Calculations with r2SCAN in the unnamed plane-wave code supplied the Young's modulus, Debye temperature and mean nearest-neighbour distance shown for the 12 crystals of space group P-6m2 in this table.

\begin{tabular}{lrrr}
\hline
crystal & Young's modulus (GPa) & elastic Debye temperature (K) & mean nearest-neighbour distance (Å) \\
\hline
Ta2AsP & 308.29 & 421.7 & 2.5531 \\
RbSn2AsBr2 & 32.04 & 166.8 & 3.1536 \\
K2ZnCdP2 & 60.78 & 301.6 & 2.7984 \\
Nb3MoN4 & 482.36 & 715.9 & 2.1896 \\
BaSrO2 & 98.57 & 323.1 & 2.6340 \\
NbAlMoC & 309.78 & 589.5 & 2.3067 \\
TiNb2CN2 & 403.82 & 712.9 & 2.1976 \\
WP2 & 222.72 & 424.7 & 2.2607 \\
RbPb2AsBr2 & 34.53 & 152.6 & 3.2001 \\
Mg7Zn & 59.23 & 381.0 & 3.0743 \\
NiRu3 & 390.74 & 511.6 & 2.5776 \\
ScAlIn2O6 & 200.32 & 539.6 & 2.0011 \\
\hline
\end{tabular}

Of the crystals in the table, RbPb2AsBr2 has the largest mean nearest-neighbour distance, at 3.2001 Å, and ScAlIn2O6 has the smallest, at 2.0011 Å. Sorting the table by Debye temperature shows the mean nearest-neighbour distance changing in the opposite direction in most cases, if not in all. Compare TiNb2CN2 with ScAlIn2O6. The former has the higher Debye temperature, 712.9 K against 539.6 K, but its mean nearest-neighbour distance is larger, 2.1976 Å against 2.0011 Å.